Computed values of minimum direct gap, mean nearest-neighbour distance and density for crystals that contain platinum

Using PBE in VASP, the minimum direct gap, mean nearest-neighbour distance and density were calculated for 9 crystals that contain platinum, and these values make up the table below. Unlike the other columns, the mean atomic mass was not calculated but taken from the formula of each crystal.

| crystal | mean atomic mass (u) | minimum direct gap (eV) | mean nearest-neighbour distance (Å) | density (g/cm³) |
|---|---|---|---|---|
| K2PtI6 (Fm-3m) | 114.96 | 0.4 | 2.999 | 4.6 |
| ZrPtSi (half-Heusler) | 104.80 | 1.9 | 2.655 | 9.1 |
| PtPbCl6 (R-3m) | 76.87 | 1.6 | 2.423 | 3.6 |
| Cs2PtC2 (P-3m1) | 96.98 | 1.3 | 2.257 | 5.3 |
| Rb2PtF6 (P-3m1) | 53.33 | 2.5 | 2.216 | 5.0 |
| Sr3ZnPtO6 (R-3c) | 56.30 | 2.6 | 2.186 | 6.6 |
| Na2PtO3 (Fddd) | 48.18 | 1.5 | 2.155 | 6.9 |
| ZnPtO3 (Cmcm) | 61.69 | 1.4 | 2.038 | 9.5 |
| CaPtF6 (R-3) | 43.64 | 2.5 | 2.005 | 4.5 |

The two ends of the range of mean nearest-neighbour distance are K2PtI6, with the largest mean nearest-neighbour distance of 2.999 Å, and CaPtF6, with the smallest mean nearest-neighbour distance of 2.005 Å. In most cases, the crystals with a larger mean nearest-neighbour distance are also the ones whose mean atomic mass is higher, so the two properties tend to rise together. An example that breaks the trend is Rb2PtF6, whose mean nearest-neighbour distance of 2.216 Å is larger than the 2.038 Å of ZnPtO3, but whose mean atomic mass of 53.33 u is lower than the 61.69 u of ZnPtO3.